Crystals that contain cadmium, calculated volume per atom and minimum direct gap

For 8 crystals that contain cadmium, the table lists volume per atom and minimum direct gap as calculated at the PBE+rVV10L level in VASP 6.6.1. The mean atomic mass needs no calculation. I derived it from the formula of each crystal.

```
crystal       structure  volume per atom (Å³)  minimum direct gap (eV)  mean atomic mass (u)
CdHF       half-Heusler                 12.82                    2.232                 44.14
Cd2WMoO8             P2                 12.81                    2.519                 52.72
Be2CdHgS4          P3m1                 19.74                    0.814                 57.41
ZrCdBr2O2          P4mm                 19.61                    1.368                 65.91
CdS            wurtzite                 25.65                    1.073                 72.23
CdSe           wurtzite                 29.27                    0.509                 95.69
CdTe           wurtzite                 35.49                    0.625                120.00
CdPbI4             R-3m                 39.81                    2.163                137.87
```

I find the largest value of volume per atom for CdPbI4, 39.81 Å³, and the smallest for Cd2WMoO8, 12.81 Å³. I see a general tendency for mean atomic mass and volume per atom to increase together. Cd2WMoO8 goes against this. Its mean atomic mass is higher than that of CdHF (52.72 u against 44.14 u), yet its volume per atom is smaller (12.81 Å³ against 12.82 Å³). Down the group, the volume per atom grows steadily: CdS 25.65 Å³, CdSe 29.27 Å³, CdTe 35.49 Å³.